## Calculated maximum atomic spin moment and formation energy, crystals of three elements

For 12 crystals of three elements, the maximum atomic spin moment and formation energy were calculated with r2SCAN in the unnamed plane-wave code and collected in the table below.

| crystal | max. spin moment of an atom (μB) | formation energy (eV/atom) |
|---|---|---|
| Ti3NbO8 (Cmmm) | 0.208 | -2.95 |
| Ce2CuO4 (I4/mmm) | 0.657 | -2.95 |
| Ti3VS8 (Immm) | 1.181 | -1.28 |
| Hf3VN4 (Pm-3m) | 1.930 | -1.77 |
| CdCoO2 (P4/nmm) | 2.503 | -1.03 |
| Er3InN (Pm-3m) | 2.795 | -1.21 |
| Nd2CuO4 (I4/mmm) | 2.824 | -2.76 |
| NdSiO (R-3m) | 2.909 | -2.28 |
| KDyTe2 (R-3m) | 4.788 | -1.61 |
| GdSiO (R-3m) | 6.839 | -2.29 |
| Gd2CuO4 (I4/mmm) | 6.847 | -2.87 |
| KGdTe2 (R-3m) | 7.030 | -1.65 |

Knowing the formation energy of a crystal here gave no clear indication of its maximum atomic spin moment. Although NdSiO and GdSiO were close in formation energy, at -2.28 eV/atom and -2.29 eV/atom, their maximum atomic spin moments of 2.909 μB and 6.839 μB were clearly apart.